Titanium vacancies and their calculated maximum shift of a host atom, outward shift of the neighbours, defect formation energy and gap between filled and empty levels

The table lists the maximum shift of a host atom, outward shift of the neighbours, defect formation energy and gap between filled and empty levels of 10 titanium vacancies. All values were calculated with r2SCAN in VASP.

<table>
<tr><th>crystal</th><th>crystal structure</th><th>defect</th><th>max. shift of a host atom (Å)</th><th>mean outward shift of neighbours (Å)</th><th>defect formation energy (eV)</th><th>gap between filled and empty levels (eV)</th></tr>
<tr><td>HfTi4Pb5O15</td><td>Cm</td><td>Ti vacancy (site 2 of 4), cell of 24 atoms</td><td>1.31</td><td>0.3</td><td>12.380</td><td>1.47</td></tr>
<tr><td>TiSiO4</td><td>C2/m</td><td>Ti vacancy, cell of 35 atoms</td><td>2.01</td><td>0.2</td><td>13.109</td><td>0.76</td></tr>
<tr><td>MgTiO3</td><td>C2/m</td><td>Ti vacancy, cell of 29 atoms</td><td>0.62</td><td>0.2</td><td>15.207</td><td>0.31</td></tr>
<tr><td>BaTiO3</td><td>Pm</td><td>Ti vacancy, cell of 29 atoms</td><td>0.34</td><td>0.2</td><td>15.513</td><td>0.00</td></tr>
<tr><td>SrTiO3</td><td>cubic perovskite</td><td>Ti vacancy, cell of 34 atoms</td><td>0.29</td><td>0.2</td><td>16.358</td><td>0.00</td></tr>
<tr><td>KLaTi2O6</td><td>P4/mmm</td><td>Ti vacancy, cell of 39 atoms</td><td>0.23</td><td>0.1</td><td>15.802</td><td>0.00</td></tr>
<tr><td>HfTi3O8</td><td>Cm</td><td>Ti vacancy (site 1 of 3), cell of 35 atoms</td><td>0.46</td><td>0.1</td><td>16.574</td><td>0.87</td></tr>
<tr><td>TiPtSi</td><td>Pnma</td><td>Ti vacancy, cell of 23 atoms</td><td>0.12</td><td>0.0</td><td>3.101</td><td>0.00</td></tr>
<tr><td>TiP2S6</td><td>Fdd2</td><td>Ti vacancy, cell of 35 atoms</td><td>1.33</td><td>-0.1</td><td>7.413</td><td>1.18</td></tr>
<tr><td>TiZn</td><td>CsCl type</td><td>Ti vacancy, cell of 31 atoms</td><td>0.16</td><td>-0.2</td><td>1.565</td><td>0.00</td></tr>
</table>

The data show a tendency for the gap between filled and empty levels and the maximum shift of a host atom to move together. A crystal with a larger gap between filled and empty levels mostly has a larger maximum shift of a host atom. One exception concerns the Ti vacancy in HfTi4Pb5O15 and the Ti vacancy in TiSiO4. Of the two, the Ti vacancy in HfTi4Pb5O15 has the larger gap between filled and empty levels, at 1.47 eV compared with 0.76 eV. Its maximum shift of a host atom of 1.31 Å is nevertheless smaller than the 2.01 Å found for the Ti vacancy in TiSiO4. The defects are neutral. Their energies refer to atoms exchanged with the pure elements.